# Calculated density, phonon-limited resistivity at 300 K and c-axis product of resistivity and mean free path of crystals of space group P6_3/mmc

We calculated the density, phonon-limited resistivity at 300 K and c-axis product of resistivity and mean free path of 8 crystals of space group P6_3/mmc with r2SCAN, using the unnamed code, and collect the results in the table below.

| crystal | density (g/cm³) | resistivity from phonons at 300 K (μΩ cm) | c-axis product of resistivity and mean free path (×10⁻¹⁶ Ω m²) |
|---|---|---|---|
| Cu | 9.219 | 2.0 | 7.0 |
| Au | 18.631 | 3.2 | 9.0 |
| Rh | 12.437 | 8.0 | 3.5 |
| Cd | 8.562 | 12.0 | 11.1 |
| Pd | 11.824 | 19.1 | 7.1 |
| RuB2 | 7.661 | 35.0 | 7.5 |
| Hf2S | 11.114 | 44.8 | 26.6 |
| Zr2S | 5.808 | 50.8 | 22.9 |

The phonon-limited resistivity at 300 K and the c-axis product of resistivity and mean free path are positively correlated: where the phonon-limited resistivity at 300 K is higher, the c-axis product of resistivity and mean free path is usually larger too. This trend is not without exceptions. Pd has a higher phonon-limited resistivity at 300 K than Au (19.1 μΩ cm against 3.2 μΩ cm), yet its c-axis product of resistivity and mean free path is smaller (7.1 ×10⁻¹⁶ Ω m² against 9.0 ×10⁻¹⁶ Ω m²). Of all entries, the c-axis product of resistivity and mean free path is largest for Hf2S, at 26.6 ×10⁻¹⁶ Ω m², and smallest for Rh, at 3.5 ×10⁻¹⁶ Ω m².